**Films with (100) faces: work function and density of states near the Fermi level**

The table below lists the work function and density of states near the Fermi level of 13 films with (100) faces. All values were calculated with r2SCAN in VASP. The geometries come from a prior relaxation with PBE, a method other than the one used for the properties.

```
crystal,crystal structure,film,work function (eV),DOS within 0.2 eV of the Fermi level (states/eV per atom)
Nb4CN2(100),I4/mmm,6.6 Å,3.4,0.5
Zr4TiC5(100),C2/m,9.5 Å,3.5,0.5
TiMo(100),Cmmm,6.3 Å,3.6,1.4
HfW(100),Cmmm,10.0 Å,3.7,1.3
CsO2(100),I4/mmm,6.7 Å,3.9,2.3
LaRh2As2(100),P4/nmm,6.5 Å,3.9,0.6
Ti3Ta2NbC6(100),C2/m,9.3 Å,4.0,0.4
PdBi2(100),I4/mmm,6.7 Å,4.2,0.5
GaAu(100),Pnma,9.3 Å,4.4,0.4
Ni3Mo(100),Pmmn,4.2 Å,5.1,0.8
PdPtSi2(100),Pmn2_1,3.6 Å,5.1,0.6
PdIr4(100),C2/m,11.9 Å,5.4,1.1
IrO2(100),rutile,11.4 Å,6.3,0.8
```

In these data the density of states near the Fermi level does not follow the work function in any evident way.